**Density, formation energy and volume per atom of crystals with the spinel structure**

The following table collects calculated density, formation energy and volume per atom for 11 crystals with the spinel structure. We obtain them with PBEsol in VASP. The calculations do not produce the mean atomic mass. It follows from the formula.

```
crystal   mean atomic mass (u)  density (g/cm³)  formation energy (eV/atom)  volume per atom (Å³)
LiTi2O4                  23.81            3.792                      -2.971                10.427
MnIn2O4                  49.80            6.324                      -1.564                13.075
LiTi2S4                  32.99            3.047                      -1.408                17.978
ZnFe2O4                  34.44            5.551                      -1.267                10.302
Ti2CuS4                  41.07            3.968                      -1.232                17.190
LiTi2Se4                 59.79            4.766                      -1.147                20.834
Al2HgS4                  54.68            4.686                      -0.879                19.378
CuRh2S4                  56.80            5.749                      -0.524                16.406
FeNi2S4                  43.07            5.070                      -0.490                14.105
Mn2ZnSe4                 70.16            5.715                      -0.441                20.388
CuRh2Se4                 83.61            7.269                      -0.400                19.099
```

The smallest volume per atom belongs to ZnFe2O4 (10.302 Å³), the largest volume per atom to LiTi2Se4 (20.834 Å³). The mean atomic mass and the volume per atom tend to rise together: a higher mean atomic mass usually comes with a larger volume per atom. Compare MnIn2O4 with LiTi2S4: the mean atomic mass is 49.80 u for MnIn2O4 and 32.99 u for LiTi2S4, while the volume per atom is 13.075 Å³ and 17.978 Å³. So the crystal with the higher mean atomic mass here has the smaller volume per atom. Compare CuRh2Se4 with LiTi2Se4 as well. Here the higher mean atomic mass belongs to CuRh2Se4 (83.61 u, while LiTi2Se4 has 59.79 u), and still CuRh2Se4 shows a smaller volume per atom, namely 19.099 Å³ against 20.834 Å³. The volume per atom grows steadily as we replace one element by the next one down its group: LiTi2O4 10.427 Å³, LiTi2S4 17.978 Å³, LiTi2Se4 20.834 Å³.